# Calculated density and mean nearest-neighbour distance of crystals that contain carbon

This table records the density and mean nearest-neighbour distance calculated for 10 crystals that contain carbon. UPET was used with PET-MAD-S 1.6 throughout. The mean atomic mass was obtained from the formula of each crystal, not from the calculations.

```
crystal,mean atomic mass (u),density (g/cm³),mean nearest-neighbour distance (Å)
CO2 (Fd-3m),14.7,2.33,1.366
GeB12C2 (Cm),15.1,3.11,1.658
Si4CN3 (Cmmm),20.8,3.85,2.063
VGaC2 (P3m1),36.2,5.03,1.926
NbVC2 (R-3m),42.0,6.84,2.144
TaNb5C6 (R32),59.8,7.57,2.124
GePbC (P-3m1),97.3,7.97,2.084
GeSnPb3C3 (Pm),106.1,8.29,2.321
Ta4PtSnC4 (P3m1),108.6,11.40,2.137
HfTa2C3 (I4/mmm),96.1,13.87,2.232
```

The calculated mean nearest-neighbour distance was largest for GeSnPb3C3 (2.321 Å) and smallest for CO2 (1.366 Å). Crystals with a higher density mostly had a larger mean nearest-neighbour distance as well. One counterexample was GePbC, whose density of 7.97 g/cm³ was higher than that of NbVC2, at 6.84 g/cm³. Its mean nearest-neighbour distance, 2.084 Å, was nevertheless smaller than the 2.144 Å found for NbVC2.